**Crystals that contain barium: density and volume per atom**

In the following table I have gathered the density and volume per atom of 12 crystals that contain barium, which were obtained from PET-OMat-S+D3(BJ) calculations carried out in UPET 0.3.1. The mean atomic mass is included for comparison, and it is obtained from the chemical formula rather than from the calculations.

```
crystal             density (g/cm³)  volume per atom (Å³)  mean atomic mass (u)
BaSe3 (P4/mbm)                5.789                 26.84                 93.56
BaSe3 (P-42_1m)               5.548                 28.00                 93.56
BaAg2S2 (P-3m1)               5.916                 23.42                 83.44
BaCl2 (CdI2 type)             3.126                 36.87                 69.41
Ba2ZrSnO6 (P4/mmm)            6.567                 14.68                 58.06
BaZrO3 (I4/mcm)               6.154                 14.92                 55.31
BaTi2PbO6 (Pm)                6.928                 12.85                 53.63
Ba2ScNbO6 (Fm-3m)             5.947                 14.20                 50.85
Ba3ZrTi2O9 (Pmm2)             5.971                 13.77                 49.53
BaTiO3 (P4mm)                 5.917                 13.09                 46.64
Ba2SrTi3O9 (Cm)               5.641                 12.75                 43.32
BaMgFeH6 (F-43m)              3.938                 10.47                 24.84
```

There is a tendency in the table for a higher mean atomic mass to go together with a larger volume per atom, even if not every crystal fits it. An example that breaks the trend is BaSe3 (P4/mbm), whose mean atomic mass of 93.56 u is higher than the 69.41 u of BaCl2, but whose volume per atom of 26.84 Å³ is smaller than the 36.87 Å³ of BaCl2.